**The electron affinity, ionisation energy and band gap of films that contain zinc as calculated**

For 7 films that contain zinc, the following table gives the electron affinity, ionisation energy and band gap. These values come from calculations with RPBE, carried out in GPAW. It should be kept in mind that the geometries come from a prior relaxation with PBEsol.

| crystal | crystal structure | film | electron affinity (eV) | ionisation energy (eV) | band gap (eV) |
|---|---|---|---|---|---|
| ZnCl2(100) | Pna2_1 | 6.4 Å | 2.5 | 7.300 | 4.757 |
| CdZnS2(11-20) | P3m1 | 7.9 Å | 3.8 | 6.096 | 2.340 |
| MgZnSe2(11-20) | R3m | 6.1 Å | 3.3 | 5.722 | 2.416 |
| Zn4TeS3(11-20) | P3m1 | 7.8 Å | 3.3 | 5.444 | 2.192 |
| Zn6TeSe3S2(100) | C2 | 17.9 Å | 3.6 | 5.399 | 1.764 |
| ZnCdTe2(11-20) | R3m | 8.9 Å | 3.3 | 5.146 | 1.800 |
| ZnTe(110) | zinc blende | 17.2 Å | 3.2 | 5.005 | 1.807 |

On the whole, the ionisation energy and the band gap rise together: where the ionisation energy is higher, the band gap is mostly larger too, with some exceptions. A counterexample is provided by Zn6TeSe3S2(100), whose ionisation energy of 5.399 eV is higher than the 5.005 eV of ZnTe(110), while its band gap (1.764 eV) is nevertheless smaller than the 1.807 eV of ZnTe(110).

ZnCl2(100) stands out with a band gap of 4.757 eV, the largest in the table, while the band gap of Zn6TeSe3S2(100), at 1.764 eV, is the smallest. Among the crystals in the table, 4 contain tellurium. Their mean band gap is 1.891 eV, whereas the mean for the others is 3.171 eV.